For 6 point defects in crystals that contain copper, the distance to the site's neighbours and density of states near the Fermi level were calculated with PBEsol using the unnamed code. The results are given below.

| crystal | crystal structure | defect | mean distance to neighbours (Å) | DOS within 0.4 eV of the Fermi level (states/eV per atom) |
|---|---|---|---|---|
| SrCuO2 | P4/mmm | 12.5% Sb | 2.065 | 0.2 |
| CuAg5Sn2 | Pm | 10% Au | 2.923 | 0.3 |
| AlCu3 | P2_1/m | 25% Zn | 2.603 | 0.3 |
| CaCu2O3 | Pmmn | 4.17% H | 1.616 | 0.3 |
| BaCu4As2 | R-3m | S-doped, cell of 28 atoms | 2.640 | 0.3 |
| La2Al7Cu | P4mm | Fe-doped, cell of 40 atoms | 2.367 | 0.4 |

Within this set, the density of states near the Fermi level does not follow the distance to the site's neighbours in any clear way. At 2.923 Å, the distance to the site's neighbours of CuAg5Sn2 with 10% Au is the largest in the set. That of CaCu2O3 with 4.17% H, 1.616 Å, is the smallest.